# Table of minimum optical phonon frequency and density for crystals that contain sulfur

This table gives the minimum optical phonon frequency and density of 15 crystals that contain sulfur as calculated with SevenNet-0 in SevenNet 0.13.0.

| crystal | structure | min. optical phonon at Γ (cm⁻¹) | density (g/cm³) |
|---|---|---|---|
| Cr2NiS4 | spinel | 93.6 | 4.26 |
| MgCdS2 | P4/mmm | 74.0 | 4.26 |
| PtS | P4_2/mmc | 69.9 | 9.85 |
| Ba2MgS3 | P-6 | 62.2 | 2.81 |
| Zn3TeS2 | I-4m2 | 60.0 | 4.64 |
| Be3CdTe2S2 | Cmm2 | 59.1 | 4.50 |
| Mg3TeS2 | P3m1 | 54.6 | 2.76 |
| Zr3HfS8 | I-42m | 43.1 | 4.74 |
| Ca4As2S | P3m1 | 42.5 | 2.21 |
| ThSbS | P4/nmm | 40.1 | 8.32 |
| ZrSn3TeS7 | R3m | 39.5 | 4.39 |
| Mg7HgTe2S6 | P3m1 | 21.6 | 3.25 |
| Hg5Se2S3 | Cm | 19.7 | 7.31 |
| InAuS | Cmme | -36.7 | 6.30 |
| Mg2ZnCd3S6 | P2/m | -80.0 | 4.49 |

Between the density and the minimum optical phonon frequency, no consistent trend can be seen here. With a density of 4.50 g/cm³ for Be3CdTe2S2 and 4.49 g/cm³ for Mg2ZnCd3S6, the two crystals are almost alike in this respect, yet their minimum optical phonon frequency differs markedly, 59.1 cm⁻¹ compared with -80.0 cm⁻¹. When the table shows a negative phonon frequency, this is an imaginary frequency written in the usual way. It indicates that the structure is not stable in this form.